**Band gaps, calculated for crystals with the rock-salt structure**

Calculated values of band gaps are given for 15 crystals with the rock-salt structure. The calculations used SCAN in VASP 6.6.1. The crystal structures had been relaxed beforehand with PBEsol. Mean atomic masses are given for reference and follow from the formulae.

```
crystal,mean atomic mass (u),band gap (eV)
LaSb,130.34,0.000
CsI,129.91,4.514
LiBr,43.42,6.054
AlN,20.49,5.374
SmBi,179.67,0.000
ScN,29.48,0.287
HfC,95.25,0.000
RbBr,82.69,4.925
LaAs,106.92,0.000
InAs,94.87,0.000
NaF,20.99,7.040
KI,83.00,4.635
RbI,106.18,4.478
EuTe,139.78,0.000
SnAs,96.82,0.000
```

With one element replaced by the next one down its group each time, the band gap changes direction along the way: KI 4.635 eV, RbI 4.478 eV, CsI 4.514 eV. As a tendency, a higher mean atomic mass goes with a smaller band gap. CsI and InAs run against this: CsI has the higher mean atomic mass (129.91 u against 94.87 u), yet its band gap is larger, 4.514 eV against 0.000 eV.